# Calculated distance to the site's neighbours, maximum gap near the Fermi level, substitution energy and change in volume per atom of titanium-doped crystals

For 13 titanium-doped crystals, the distance to the site's neighbours, maximum gap near the Fermi level, substitution energy and change in volume per atom were calculated with PBEsol using VASP 6.6.1, and the results are given below.

| crystal | crystal structure | defect | mean distance to neighbours (Å) | max. gap near the Fermi level (eV) | substitution energy (eV) | change in volume (%) |
|---|---|---|---|---|---|---|
| Mg2ZrO4 | Imma | Ti-doped, cell of 28 atoms | 1.9854 | 3.07 | 0.67 | −2.356 |
| GeSn3O8 | P2 | Ti-doped, cell of 24 atoms | 1.9671 | 1.86 | −4.24 | −2.061 |
| AlFeBi2O6 | R3 | Ti-doped, cell of 40 atoms | 2.0353 | 0.78 | −3.43 | −2.043 |
| ZrO2 | P2_1/c | Ti-doped, cell of 24 atoms | 2.0877 | 3.00 | 1.58 | −1.870 |
| Zr3HfO8 | Amm2 | Ti-doped, cell of 24 atoms | 1.8779 | 3.50 | 1.31 | −1.626 |
| Al2In2Sb3As | Pmm2 | Ti-doped, cell of 32 atoms | 2.6123 | 0.34 | 0.67 | −0.832 |
| LiTaO3 | R3c | Ti-doped, cell of 40 atoms | 1.9693 | 3.52 | 2.42 | −0.469 |
| La2O3 | P-3m1 | Ti-doped, cell of 45 atoms | 2.5126 | 3.43 | 2.44 | −0.378 |
| GaAl3N4 | Pm-3m | Ti-doped, cell of 32 atoms | 2.0729 | 2.64 | −1.79 | 0.562 |
| AlAgS2 | I-42d | Ti-doped, cell of 32 atoms | 2.3321 | 1.54 | 0.33 | 0.631 |
| K2V2MnO7 | P-42_1m | Ti-doped, cell of 24 atoms | 1.8217 | 0.50 | −0.82 | 0.881 |
| VCoNiSi3 | R3m | Ti-doped, cell of 24 atoms | 2.3595 | 0.29 | −0.66 | 0.995 |
| Sr3V2O8 | R-3m | Ti-doped, cell of 26 atoms | 1.7996 | 3.28 | 1.61 | 1.259 |

A larger maximum gap near the Fermi level is, as a rule, accompanied by a higher substitution energy. Ti-doped GaAl3N4 and Ti-doped Al2In2Sb3As go against this tendency. The maximum gap near the Fermi level of Ti-doped GaAl3N4 is larger (2.64 eV against 0.34 eV), yet its substitution energy is lower: −1.79 eV against 0.67 eV. The same holds for Ti-doped GeSn3O8 and Ti-doped VCoNiSi3: although the maximum gap near the Fermi level of Ti-doped GeSn3O8 is larger, at 1.86 eV against 0.29 eV for Ti-doped VCoNiSi3, the substitution energy of Ti-doped GeSn3O8 is lower, at −4.24 eV against −0.66 eV. Of all entries, Ti-doped LiTaO3 has the largest maximum gap near the Fermi level (3.52 eV) and Ti-doped VCoNiSi3 the smallest (0.29 eV).